Crystals that contain zirconium: calculated isotopically pure lattice thermal conductivity at 300 K, maximum zone-centre phonon frequency without LO shift and mean nearest-neighbour distance

This table holds calculated values, not measured ones: the isotopically pure lattice thermal conductivity at 300 K, maximum zone-centre phonon frequency without LO shift and mean nearest-neighbour distance of 6 crystals that contain zirconium, obtained with PET-OMat-S in UPET 0.3.1.

```
crystal     structure  lattice thermal conductivity at 300 K, single isotopes (W/(m K))  max. phonon at Γ, no LO shift (cm⁻¹)  mean nearest-neighbour distance (Å)
ZrCoBi   half-Heusler                                                                16                                211.06                                 2.70
ZrCoAs   half-Heusler                                                                19                                245.54                                 2.53
ZrO2         P4_2/nmc                                                                 4                                621.26                                 2.08
ZrO2           P2_1/c                                                                 8                                719.13                                 2.10
ZrGeO4         Pmn2_1                                                                 8                                759.58                                 1.97
ZrHf3O8          P2/m                                                                13                                768.28                                 2.10
```

Of all the crystals here, ZrCoAs has the highest isotopically pure lattice thermal conductivity at 300 K (19 W/(m K)), while ZrO2 (P4_2/nmc) has the lowest (4 W/(m K)). A higher isotopically pure lattice thermal conductivity at 300 K usually goes with a larger mean nearest-neighbour distance here. Compare ZrCoAs with ZrCoBi. Although ZrCoAs has the higher isotopically pure lattice thermal conductivity at 300 K, 19 W/(m K) against 16 W/(m K), its mean nearest-neighbour distance of 2.53 Å is smaller than that of ZrCoBi, 2.70 Å.